The effective electron mass, band gap and volume per atom given here for 10 crystals that contain sulfur are results of r2SCAN calculations run in VASP 6.6.1.

```json
[
  {"crystal": "ZrSnTeS3", "structure": "P2", "electron mass (mₑ)": 0.64, "band gap (eV)": 1.510, "volume per atom (Å³)": 33.03},
  {"crystal": "Cd6TeSe4S", "structure": "Cm", "electron mass (mₑ)": 0.10, "band gap (eV)": 0.856, "volume per atom (Å³)": 29.31},
  {"crystal": "Pb2SeS", "structure": "P4/nmm", "electron mass (mₑ)": 0.16, "band gap (eV)": 0.644, "volume per atom (Å³)": 28.12},
  {"crystal": "In2CdSeS3", "structure": "P1", "electron mass (mₑ)": 0.20, "band gap (eV)": 1.809, "volume per atom (Å³)": 26.98},
  {"crystal": "BaHfS3", "structure": "P3m1", "electron mass (mₑ)": 0.91, "band gap (eV)": 1.684, "volume per atom (Å³)": 25.34},
  {"crystal": "Zn5TeSeS3", "structure": "Imm2", "electron mass (mₑ)": 0.16, "band gap (eV)": 1.628, "volume per atom (Å³)": 21.83},
  {"crystal": "Sc2ZnS4", "structure": "spinel", "electron mass (mₑ)": 0.30, "band gap (eV)": 0.945, "volume per atom (Å³)": 20.67},
  {"crystal": "Zr3HfS8", "structure": "P-43m", "electron mass (mₑ)": 0.51, "band gap (eV)": 1.277, "volume per atom (Å³)": 20.58},
  {"crystal": "NaLiSO", "structure": "P3m1", "electron mass (mₑ)": 0.60, "band gap (eV)": 0.446, "volume per atom (Å³)": 16.36},
  {"crystal": "BaTiSO2", "structure": "P4/mmm", "electron mass (mₑ)": 0.43, "band gap (eV)": 0.889, "volume per atom (Å³)": 16.17}
]
```

The volume per atom ranges from 16.17 Å³ for BaTiSO2 to 33.03 Å³ for ZrSnTeS3. The volume per atom and the effective electron mass appear unrelated across these crystals.